# The surface energy and band gap of films with (10-10) faces that contain phosphorus

Each row of the table is one of 17 films with (10-10) faces that contain phosphorus, with its surface energy and band gap as obtained from PBE calculations in VASP 6.6.1.

\begin{tabular}{lrrrr}
\hline
crystal & crystal structure & film & surface energy (J/m²) & band gap (eV) \\
\hline
B6As2PN3(10-10) & P31m & 4.5 Å & -0.22 & 0.0 \\
Ga6Sb3AsP2(10-10) & P31m & 12.5 Å & 0.34 & 0.6 \\
K3P(10-10) & P6\_3/mmc & 9.9 Å & 0.37 & 0.0 \\
AlIn2P3(10-10) & P-3m1 & 13.2 Å & 0.46 & 0.0 \\
Al3Ga3Sb3As2P(10-10) & P31m & 6.3 Å & 0.49 & 0.4 \\
Al2PN(10-10) & R-3m & 4.6 Å & 0.50 & 0.0 \\
GaIn5P6(10-10) & P31m & 6.2 Å & 0.58 & 1.2 \\
GaP(10-10) & wurtzite & 10.1 Å & 0.64 & 1.5 \\
MgSiP2(10-10) & R-3m & 4.1 Å & 0.66 & 0.0 \\
NaSrP(10-10) & P-62m & 20.0 Å & 0.67 & 0.6 \\
CaAgP(10-10) & P-62m & 12.2 Å & 0.94 & 0.0 \\
Al2GaB3P3N3(10-10) & P31m & 14.3 Å & 1.22 & 1.3 \\
MoP(10-10) & NiAs type & 14.0 Å & 1.38 & 0.0 \\
BP(10-10) & wurtzite & 8.3 Å & 1.45 & 0.7 \\
NiMoP2(10-10) & P6\_3/mmc & 5.8 Å & 1.63 & 0.0 \\
HfMoP(10-10) & P-62m & 6.0 Å & 2.20 & 0.0 \\
RuMoP(10-10) & P-62m & 15.7 Å & 2.50 & 0.0 \\
\hline
\end{tabular}

The two ends of the surface energy column are RuMoP(10-10), whose value of 2.50 J/m² is the highest, and B6As2PN3(10-10), whose value of -0.22 J/m² is the lowest. For these crystals, the band gap does not follow the surface energy in any clear way. If only the 4 crystals that contain molybdenum are considered, the mean surface energy is 1.93 J/m². The remaining crystals give a mean of 0.62 J/m².